Here we look at 9 nitrogen vacancies in crystals that contain nitrogen. Their maximum shift of a host atom and outward shift of the neighbours were calculated with SevenNet-0 in SevenNet 0.13.0 and are given in the table.

| crystal | crystal structure | defect | max. shift of a host atom (Å) | mean outward shift of neighbours (Å) |
|---|---|---|---|---|
| Hf3TiN4 | Pmm2 | N vacancy (next to 5 Hf and 1 Ti), cell of 31 atoms | 0.05 | -0.01 |
| ZrTiN2 | P4/mmm | N vacancy (next to 4 Ti and 2 Zr), +1.5% biaxial strain in the (001) plane, cell of 31 atoms | 0.10 | 0.04 |
| GeSn5N8 | F-43m | N vacancy (next to 1 Ge and 3 Sn), cell of 27 atoms | 0.10 | 0.01 |
| Si5GeN8 | Pm | N vacancy (site 5 of 8), cell of 27 atoms | 0.15 | -0.10 |
| YScN2 | C2/m | N vacancy (next to 2 Sc and 4 Y), cell of 23 atoms | 0.18 | 0.09 |
| Ta2NbN3 | P3 | N vacancy (next to 2 Nb and 3 Ta), cell of 35 atoms | 0.22 | -0.03 |
| Al4GaInN6 | P3m1 | N vacancy (site 2 of 6), cell of 35 atoms | 0.24 | 0.15 |
| BN | wurtzite | N vacancy, cell of 35 atoms | 0.33 | 0.25 |
| Si2GeSn3N8 | Pm | N vacancy (site 4 of 8), cell of 27 atoms | 0.97 | 0.96 |

The N vacancy in Si2GeSn3N8 has the largest maximum shift of a host atom here, 0.97 Å, while the N vacancy in Hf3TiN4 has the smallest maximum shift of a host atom, 0.05 Å. On the whole, the outward shift of the neighbours goes up with the maximum shift of a host atom: where the maximum shift of a host atom is larger, the outward shift of the neighbours tends to be larger too. The tendency does not hold everywhere. Compare the N vacancy in Ta2NbN3 and the N vacancy in ZrTiN2: the maximum shift of a host atom is 0.22 Å for the N vacancy in Ta2NbN3 and 0.10 Å for the N vacancy in ZrTiN2, while the outward shift of the neighbours is -0.03 Å for the N vacancy in Ta2NbN3 and 0.04 Å for the N vacancy in ZrTiN2, so the outward shift of the neighbours of the N vacancy in Ta2NbN3 is smaller.